For 10 crystals of space group P1, the band gap and effective hole mass were calculated with GLLB-SC using GPAW 26.7.0, and the results are collected in the following table. The crystal structures used here had been relaxed beforehand with PBEsol. Unlike the other columns, the mean atomic mass does not come from the calculations. It is fixed by the formula of each crystal.

<table>
<tr><th>crystal</th><th>mean atomic mass (u)</th><th>band gap (eV)</th><th>hole mass (mₑ)</th></tr>
<tr><td>Ge2SnPbBi4Te10</td><td>143.5</td><td>0.44</td><td>0.23</td></tr>
<tr><td>GePbBi2Te5</td><td>148.4</td><td>0.72</td><td>0.21</td></tr>
<tr><td>Hf2Sn2SeS7</td><td>74.8</td><td>0.73</td><td>0.55</td></tr>
<tr><td>Mg3ZnSi4As8</td><td>53.1</td><td>1.97</td><td>0.31</td></tr>
<tr><td>MgZnCd2Te3S</td><td>91.2</td><td>2.21</td><td>0.33</td></tr>
<tr><td>MgZnCd2Te2S2</td><td>79.2</td><td>2.46</td><td>0.39</td></tr>
<tr><td>MgZnCd2TeS3</td><td>67.3</td><td>2.81</td><td>0.46</td></tr>
<tr><td>Mg3ZnCd2Se6</td><td>69.7</td><td>2.94</td><td>0.47</td></tr>
<tr><td>Si2As3PO14</td><td>26.8</td><td>5.08</td><td>2.70</td></tr>
<tr><td>BaPb2As2O8</td><td>63.8</td><td>5.41</td><td>1.84</td></tr>
</table>

The band gap and the effective hole mass broadly rise together. Where the band gap is larger, the effective hole mass is usually larger too. The trend does not hold for every pair. For MgZnCd2Te2S2 the band gap is 2.46 eV, larger than the 0.73 eV of Hf2Sn2SeS7, but the effective hole mass of MgZnCd2Te2S2 is 0.39 mₑ, which is smaller than the 0.55 mₑ found for Hf2Sn2SeS7. Of the crystals listed, Si2As3PO14 has the largest effective hole mass (2.70 mₑ), while the smallest effective hole mass belongs to GePbBi2Te5 (0.21 mₑ). Separating the table into the 3 crystals that contain arsenic and the rest gives mean values of the effective hole mass of 1.62 mₑ and 0.38 mₑ respectively.